## Volume per atom, density and formation energy computed for crystals that contain arsenic

Below are calculated values of the volume per atom, density and formation energy for 13 crystals that contain arsenic, obtained with rev-vdW-DF2 in VASP 6.6.1.

```
crystal      structure  volume per atom (Å³)  density (g/cm³)  formation energy (eV/atom)
AlAuAsCl          P3m1                27.129             5.12                      -0.115
TaGe2AsTe5        P3m1                27.115             7.07                      -0.026
Ca3As4P2Cl4       P3m1                23.729             3.36                      -0.808
MgReAs2            R3m                23.630             6.33                       0.357
W2As2IBr            Pm                22.102             9.07                       0.067
Ge2SbAsS5         P3m1                21.210             4.37                      -0.306
Sn4AsClF4           Cm                21.204             5.18                      -1.474
WAsBr           P6_3mc                20.848             8.99                      -0.090
Mn2AsPS6            Cm                20.033             3.38                      -0.397
NbCrAs2Cl2       P-6m2                18.881             5.36                      -0.488
Al3B3AsN5           Cm                12.544             2.85                      -0.614
In3B3AsN5         P3m1                11.621             6.21                      -0.001
AsP2H5O10          P-1                 9.692             2.87                      -1.559
```

The highest density in the table belongs to W2As2IBr, at 9.07 g/cm³, while Al3B3AsN5 has the lowest, at 2.85 g/cm³. As a rule, though not in every case, the crystals with a higher density are also those with a higher formation energy. Sn4AsClF4 and Mn2AsPS6 run against this tendency. Although the density of Sn4AsClF4 is higher, 5.18 g/cm³ as against 3.38 g/cm³, its formation energy (-1.474 eV/atom) is lower than that of Mn2AsPS6 (-0.397 eV/atom). A similar density, 2.85 g/cm³ for Al3B3AsN5 and 2.87 g/cm³ for AsP2H5O10, does not mean a similar formation energy here: the values are -0.614 eV/atom and -1.559 eV/atom. The mean density is 3.20 g/cm³ among the 3 crystals that contain phosphorus and 6.05 g/cm³ among those that do not. These calculations do not establish that all the crystals can be made, and some of them exist only on paper.